# Calculated defect formation energy, maximum shift of a host atom and outward shift of the neighbours of point defects in crystals that contain gold

For 9 point defects in crystals that contain gold, the defect formation energy, maximum shift of a host atom and outward shift of the neighbours were calculated with MACE-MPA-0 in MACE 0.3.16. The results are given in the following table.

```json
[
  {"crystal": "InAuO2", "crystal structure": "R-3m", "defect": "In-on-Au antisite, cell of 28 atoms", "defect formation energy (eV)": -1.184, "max. shift of a host atom (Å)": 0.1, "mean outward shift of neighbours (Å)": -0.014},
  {"crystal": "Au", "crystal structure": "fcc", "defect": "Au vacancy, cell of 26 atoms", "defect formation energy (eV)": 0.454, "max. shift of a host atom (Å)": 0.1, "mean outward shift of neighbours (Å)": -0.056},
  {"crystal": "Ca2AuN", "crystal structure": "P2_1/m", "defect": "Ca vacancy (4-fold site), cell of 31 atoms", "defect formation energy (eV)": 3.969, "max. shift of a host atom (Å)": 0.3, "mean outward shift of neighbours (Å)": 0.235},
  {"crystal": "LuInAu2", "crystal structure": "Heusler", "defect": "Lu-on-In antisite, cell of 32 atoms", "defect formation energy (eV)": -0.677, "max. shift of a host atom (Å)": 0.1, "mean outward shift of neighbours (Å)": -0.090},
  {"crystal": "InNi2AuBi", "crystal structure": "P3m1", "defect": "Ni vacancy (next to 3 Au, 2 Bi, 3 In and 3 Ni), cell of 29 atoms", "defect formation energy (eV)": -0.205, "max. shift of a host atom (Å)": 0.2, "mean outward shift of neighbours (Å)": -0.033},
  {"crystal": "AuO", "crystal structure": "C2/c", "defect": "Au vacancy (next to 4 O), cell of 31 atoms", "defect formation energy (eV)": 1.209, "max. shift of a host atom (Å)": 0.3, "mean outward shift of neighbours (Å)": 0.178},
  {"crystal": "SrAuSi3", "crystal structure": "I4mm", "defect": "Sr vacancy, cell of 24 atoms", "defect formation energy (eV)": 2.764, "max. shift of a host atom (Å)": 0.1, "mean outward shift of neighbours (Å)": -0.022},
  {"crystal": "Cu3Au4PdSn4", "crystal structure": "C2/m", "defect": "Sn-on-Cu antisite (site 1 of 3), cell of 36 atoms", "defect formation energy (eV)": 0.502, "max. shift of a host atom (Å)": 0.2, "mean outward shift of neighbours (Å)": 0.114},
  {"crystal": "MgAu", "crystal structure": "CsCl type", "defect": "Mg-on-Au antisite, cell of 32 atoms", "defect formation energy (eV)": 2.119, "max. shift of a host atom (Å)": 0.2, "mean outward shift of neighbours (Å)": 0.110}
]
```

Of the crystals in the table, the Ca vacancy in Ca2AuN has the largest outward shift of the neighbours, at 0.235 Å, and the Lu-on-In antisite in LuInAu2 has the smallest, at −0.090 Å. As a rule, though not without exceptions, the crystals with the larger outward shift of the neighbours are also those with the larger maximum shift of a host atom. One exception is the In-on-Au antisite in InAuO2, compared with the Ni vacancy in InNi2AuBi. Although the outward shift of the neighbours of the In-on-Au antisite in InAuO2 is larger (−0.014 Å against −0.033 Å), its maximum shift of a host atom (0.1 Å) is smaller than that of the Ni vacancy in InNi2AuBi (0.2 Å).